Films that contain silicon: calculated ionisation energy and electron affinity

In this example we computed the ionisation energy and electron affinity of 13 films that contain silicon. Every calculation used PBE and was run in VASP.

```
crystal,crystal structure,film,ionisation energy (eV),electron affinity (eV)
ZnSiSb2(11-20),R3m,8.6 Å,4.6,4.517
SiSnC2(11-20),P3m1,8.4 Å,4.8,4.514
SiGe2C(11-20),P3m1,7.2 Å,4.7,4.502
Si2GeC(11-20),R3m,3.5 Å,4.8,4.174
Si2Ge2SnC(100),Imm2,3.8 Å,4.9,4.065
HfPtSi(110),half-Heusler,4.3 Å,4.0,3.893
Si2Sn(100),I-4m2,"6.2 Å, H-capped",4.6,3.663
SiGe3(11-20),R3m,"10.0 Å, H-capped",4.5,3.588
SiSn(100),Pmma,"6.3 Å, H-capped",4.7,3.399
ZnSiN2(100),Pna2_1,5.3 Å,5.5,3.312
SiO2(100),Pna2_1,5.1 Å,8.4,2.797
Lu2Si2O7(110),C2/m,10.7 Å,6.5,2.529
Na6SiTe(11-20),P-6m2,10.6 Å,2.5,2.506
```

We also compared the ionisation energy with the electron affinity, but in this table the two showed no clear relation. Averaged over the 4 crystals that contain carbon, the electron affinity was 4.314 eV. Averaged over the others, it was 3.356 eV.